This entry records calculated density, volume per atom and band gap for 7 crystals of space group P312 that contain oxygen. All values were obtained with PBEsol as implemented in VASP.

| crystal | density (g/cm³) | volume per atom (Å³) | band gap (eV) |
|---|---|---|---|
| CaTiMoO6 | 4.14 | 12.470 | 2.69 |
| CaHfMoO6 | 5.75 | 13.167 | 2.66 |
| Ti3O | 5.02 | 13.211 | 0.00 |
| CaZrMoO6 | 4.49 | 13.278 | 2.71 |
| BaWMoO6 | 6.23 | 15.192 | 0.00 |
| Sn6CO | 7.22 | 21.272 | 0.00 |
| TiGeO4 | 2.39 | 21.396 | 3.95 |

The table does not suggest any clear connection between the volume per atom and the density. For reference, density is obtained as the mean atomic mass over the volume per atom, and multiplying by 1.6605 converts u/Å³ to g/cm³. Of the crystals in the table, TiGeO4 has the largest volume per atom (21.396 Å³) and CaTiMoO6 the smallest (12.470 Å³). Although the volume per atom is almost identical for Sn6CO and TiGeO4, at 21.272 Å³ and 21.396 Å³, their density differs markedly: 7.22 g/cm³ against 2.39 g/cm³. The volume per atom is not monotonic in the series CaTiMoO6 12.470 Å³, CaZrMoO6 13.278 Å³, CaHfMoO6 13.167 Å³, in which one element descends through its group.